# Results for crystals of space group Pmmm: maximum zone-centre phonon frequency without LO shift and volume per atom

For 18 crystals of space group Pmmm, the maximum zone-centre phonon frequency without LO shift and volume per atom were calculated with EAM using LAMMPS, and the table gives the results. Unlike the other columns, the mean atomic mass follows directly from the formula.

```
crystal,"max. phonon at Γ, no LO shift (cm⁻¹)",mean atomic mass (u),volume per atom (Å³)
Ta3Mo5,248.93,127.8,16.4
NiAgW2,195.14,133.6,15.9
Fe3CoNi8,311.02,58.0,11.1
Fe3Pd4Pt,245.65,98.5,13.6
Ni3Pd2Pt3,243.27,121.8,13.3
CoCu2Pt,281.79,95.3,11.9
Fe11NiPt4,267.93,90.8,11.9
FePd2Pt3,225.23,142.3,14.2
Fe2CoAg,248.22,69.6,13.2
NiCuAgPt,254.65,106.3,13.4
CoCu7,284.75,63.0,11.7
Al3Ni,370.80,34.9,13.9
FeCo2Pt,288.03,92.2,11.8
AlCoNiPt,316.13,84.9,13.0
Fe3Co3Ni2,307.40,57.7,11.3
Fe3Co2Ni7,310.98,58.0,11.1
Ni2PdPt,254.63,104.7,12.8
Fe2CoNi,296.87,57.3,11.4
```

At 370.80 cm⁻¹, the maximum zone-centre phonon frequency without LO shift of Al3Ni is the highest in the set, and at 195.14 cm⁻¹, that of NiAgW2 is the lowest. Crystals with a higher mean atomic mass mostly have a lower maximum zone-centre phonon frequency without LO shift. Compare CoCu2Pt with Fe2CoAg: the mean atomic mass is 95.3 u against 69.6 u, while the maximum zone-centre phonon frequency without LO shift is 281.79 cm⁻¹ against 248.22 cm⁻¹, so CoCu2Pt has the higher maximum zone-centre phonon frequency without LO shift despite the higher mean atomic mass. For the rest of the table the mean maximum zone-centre phonon frequency without LO shift is 283.56 cm⁻¹, compared with 232.67 cm⁻¹ for the 3 crystals that contain silver.